This table covers 10 point defects in crystals that contain bismuth. Listed are maximum shift of a host atom, defect formation energy and outward shift of the neighbours, calculated at the PET-OMat-S+D3(BJ) level with UPET.

| crystal | crystal structure | defect | max. shift of a host atom (Å) | defect formation energy (eV) | mean outward shift of neighbours (Å) |
|---|---|---|---|---|---|
| SnBi2Sb2Te7 | P-3m1 | Bi vacancy, cell of 35 atoms | 0.20 | 1.44 | -0.032 |
| BiSb3Te4S2 | R3m | Te vacancy (site 4 of 4), cell of 29 atoms | 0.45 | 1.84 | -0.159 |
| BiSb3Te3Se3 | R3m | Sb-on-Se antisite (next to 3 Bi and 3 Sb), cell of 30 atoms | 0.13 | 1.22 | 0.023 |
| BiSbTe2 | P3m1 | Te-on-Bi antisite (site 1 of 3), cell of 36 atoms | 0.10 | 0.93 | -0.035 |
| Y4Bi3Sb | Pm-3m | Sb vacancy, cell of 31 atoms | 0.07 | 3.54 | 0.072 |
| YPtBi | half-Heusler | Y vacancy, cell of 23 atoms | 0.11 | 4.41 | 0.105 |
| InBi2SbTe6 | – | Te vacancy (next to 4 Bi, 1 In and 1 Sb), sheet, cell of 19 atoms | 0.43 | 1.78 | -0.139 |
| BiSb3Te4Se2 | Cm | Bi-on-Sb antisite (site 2 of 3), cell of 30 atoms | 0.07 | -0.25 | 0.045 |
| Bi2Sb4Te7Se2 | Cm | Te vacancy (site 2 of 7), cell of 29 atoms | 0.40 | 1.67 | -0.116 |
| BiSb3Te3S3 | – | Sb-on-S antisite (next to 2 Bi and 1 Sb), sheet, cell of 20 atoms | 0.32 | 1.10 | -0.032 |

Outward shift of the neighbours generally runs against maximum shift of a host atom: crystals whose maximum shift of a host atom is larger mostly have a smaller outward shift of the neighbours. The Sb-on-Se antisite in BiSb3Te3Se3 and the Te-on-Bi antisite in BiSbTe2 do not fit this pattern. Maximum shift of a host atom is larger for the Sb-on-Se antisite in BiSb3Te3Se3 (0.13 Å against 0.10 Å), while its outward shift of the neighbours is larger (0.023 Å against -0.035 Å).

Energies are for neutral defects, referenced to the pure elements as the source and sink of atoms.